Calculated density and volume per atom of crystals of space group P6_3/mmc

The 6 crystals of space group P6_3/mmc in the table below are compared by their density and volume per atom, which were computed with GPAW at the PBEsol+D4 level. The mean atomic mass is included for comparison, and it is obtained from the chemical formula rather than from the calculations.

```
crystal  density (g/cm³)  volume per atom (Å³)  mean atomic mass (u)
Al                  2.83                 15.85                    27
C                   3.58                  5.57                    12
TaS2                7.58                 17.89                    82
WS2                 8.12                 16.91                    83
MoTe2               8.39                 23.17                   117
Cu                  9.41                 11.21                    64
```

- In most cases, the crystals with a larger volume per atom are also the ones whose mean atomic mass is higher, so the two properties tend to rise together.
- One exception can be seen when comparing Al with Cu. Although Al has the larger volume per atom (15.85 Å³ against 11.21 Å³), its mean atomic mass of 27 u is lower than that of Cu, which is 64 u.
- At 23.17 Å³, the volume per atom of MoTe2 is the largest in the table, whereas C has the smallest volume per atom, with 5.57 Å³.